The following table covers 7 crystals that contain oxygen. Their band gap and net spin moment per atom are not measured values but results of mBJ calculations that I carried out with VASP. All structures had first been relaxed using r2SCAN. The mean atomic mass is fixed by the formula of each crystal and is therefore not a calculated result.

| crystal | structure | mean atomic mass (u) | band gap (eV) | net moment per atom (μB) |
|---|---|---|---|---|
| ZnCr4CoO8 | F-43m | 32.9 | 2.692 | 1.071 |
| Cr4CdCoO8 | F-43m | 36.2 | 2.810 | 1.071 |
| AlFeBi2O6 | R3 | 59.7 | 2.262 | 0.500 |
| Ba2LaRuO6 | C2/m | 61.1 | 1.623 | 0.300 |
| CdCoC2O6 | R-3 | 29.1 | 4.851 | 0.300 |
| V2WMoO10 | P-4 | 38.7 | 2.102 | 0.143 |
| CaMnO3 | cubic perovskite | 28.6 | 1.569 | 0.000 |

A larger net spin moment per atom usually goes together with a larger band gap in this table. ZnCr4CoO8 does not fit this tendency: its net spin moment per atom is larger than that of CdCoC2O6 (1.071 μB against 0.300 μB), yet its band gap is smaller (2.692 eV against 4.851 eV). The 3 crystals that contain cobalt have a mean net spin moment per atom of 0.814 μB, and the others one of 0.236 μB.